Below, the table shows the density, minimum direct gap and mean nearest-neighbour distance of 7 crystals of space group P-3m1 that contain tellurium, as we calculate them with r2SCAN+rVV10 in the unnamed code.

\begin{tabular}{lrrr}
\hline
crystal & density (g/cm³) & minimum direct gap (eV) & mean nearest-neighbour distance (Å) \\
\hline
CdSb4Te7 & 6.5 & 0.320 & 3.02 \\
Ge2Sb2Te5 & 6.3 & 0.344 & 2.98 \\
PbSb4Te7 & 6.7 & 0.348 & 3.07 \\
SnPb2Te2Se & 7.6 & 0.530 & 3.13 \\
Sc2Ge2Te5 & 5.7 & 0.774 & 2.90 \\
GeBi4Te7 & 7.4 & 0.782 & 3.06 \\
Y2Ge2Te5 & 5.7 & 1.029 & 2.98 \\
\hline
\end{tabular}

As a rule, the table shows a larger mean nearest-neighbour distance for crystals whose density is higher. GeBi4Te7 does not follow this trend. Its density is higher than that of PbSb4Te7 (7.4 g/cm³ against 6.7 g/cm³), but its mean nearest-neighbour distance is smaller (3.06 Å against 3.07 Å).